Calculated Debye temperature and minimum optical phonon frequency (method MACE-MPA-0+D3(BJ), code MACE 0.3.16) are tabulated for 13 crystals of space group Cm that contain oxygen.

```
crystal     elastic Debye temperature (K)  min. optical phonon at Γ (cm⁻¹)
CdSn5O6                               209                            44.13
Lu4S5O                                245                            58.04
Y4S5O                                 294                            72.00
KLaC2O6                               315                            75.25
MgZn3Cd2O6                            318                            51.34
In2GeSnO7                             371                            77.44
GdGa3O6                               378                            52.25
In2SiGeO7                             447                            96.71
Sc2SiSnO7                             483                            69.68
YAl2InO6                              514                            64.93
Mg2ScGa3O8                            537                            98.61
Sc2SiGeO7                             575                            92.01
Mg2TiSiO6                             643                           136.91
```

A higher minimum optical phonon frequency mostly goes with a higher Debye temperature. Y4S5O has a higher minimum optical phonon frequency than GdGa3O6, 72.00 cm⁻¹ against 52.25 cm⁻¹, but a lower Debye temperature, 294 K against 378 K. This runs against the trend. A further exception: In2GeSnO7 has the higher minimum optical phonon frequency (77.44 cm⁻¹ against 64.93 cm⁻¹ for YAl2InO6), yet its Debye temperature is lower (371 K against 514 K). The 4 crystals that contain silicon have a mean Debye temperature of 537 K. For the others, the mean is 353 K.

Not all of these crystals are necessarily accessible in practice. Some have so far only been computed.